**Point defects in crystals that contain oxygen compared by maximum atomic spin moment and maximum gap near the Fermi level**

Here are 15 point defects in crystals that contain oxygen. Their maximum atomic spin moment and maximum gap near the Fermi level were calculated with LDA in SIESTA 5.4.2. Relaxation was done separately, with PBEsol.

| crystal | crystal structure | defect | max. spin moment of an atom (μB) | max. gap near the Fermi level (eV) |
|---|---|---|---|---|
| CaSiO3 | P-1 | In-doped, cell of 30 atoms | 0.150 | 3.9 |
| Ba3Sr3P4O16 | C2/m | Cl-doped, cell of 26 atoms | 0.470 | 1.8 |
| CaMgC2O6 | R-3 | Mg vacancy, cell of 39 atoms | 0.150 | 4.9 |
| Al2O3 | R-3 | Al vacancy (site 1 of 3), cell of 69 atoms | 0.333 | 5.5 |
| ZrO2 | P4_2/nmc | Zr vacancy, cell of 23 atoms | 0.653 | 3.2 |
| Al3NO3 | R-3m | C-doped, cell of 28 atoms | 0.543 | 2.2 |
| SiO2 | C2 | 12.5% Sb | 0.378 | 3.5 |
| BaCaGa4O8 | Imm2 | Ga vacancy, cell of 27 atoms | 0.621 | 2.8 |
| AlGaO3 | R-3 | Al vacancy, cell of 39 atoms | 0.368 | 3.7 |
| Na2TaNbO6 | R-3 | Nb vacancy, cell of 39 atoms | 0.588 | 1.7 |
| LiTaO3 | Cmcm | F-doped, cell of 30 atoms | 0.289 | 3.3 |
| V2CrAuO7 | C2 | O vacancy (next to 1 Au, 1 Cr and 1 V), cell of 32 atoms | 2.467 | 0.5 |
| MgCdSn2O6 | R3 | Au-doped, cell of 40 atoms | 0.483 | 0.9 |
| K3AuO | Pm-3m | N-doped, cell of 35 atoms | 1.117 | 0.4 |
| CaCdO2 | P-4m2 | Ca vacancy, cell of 31 atoms | 0.345 | 1.3 |

Where the maximum atomic spin moment is larger, the maximum gap near the Fermi level is mostly smaller. The Zr vacancy in ZrO2 breaks the pattern relative to the Ca vacancy in CaCdO2, with a larger maximum atomic spin moment (0.653 μB vs 0.345 μB) but a larger maximum gap near the Fermi level (3.2 eV vs 1.3 eV).